For 6 point defects in crystals that contain antimony, maximum gap near the Fermi level and change in volume per atom were calculated with LDA in VASP and are tabulated below.

```
crystal   crystal structure                                                                 defect  max. gap near the Fermi level (eV)  change in volume (%)
Al2BiSb               P-4m2                                                               12.5% Se                                 0.4                -1.101
GaAlSb2               P-4m2                                             Zn-doped, cell of 32 atoms                                 0.4                -0.394
AlSb               wurtzite  Sn-doped, +2.25% biaxial strain in the (0001) plane, cell of 36 atoms                                 0.5                 0.048
Al5GaSb6               P3m1                                             Si-doped, cell of 36 atoms                                 0.5                 0.117
B3SbAs2                P3m1                                             Sn-doped, cell of 24 atoms                                 0.6                 2.084
SbPO5                  C2/c                                              F-doped, cell of 28 atoms                                 2.0                 3.473
```

Extremes of change in volume per atom: F-doped SbPO5 at 3.473 % and Al2BiSb with 12.5% Se at -1.101 %. Where the maximum gap near the Fermi level is larger, the change in volume per atom is usually larger too.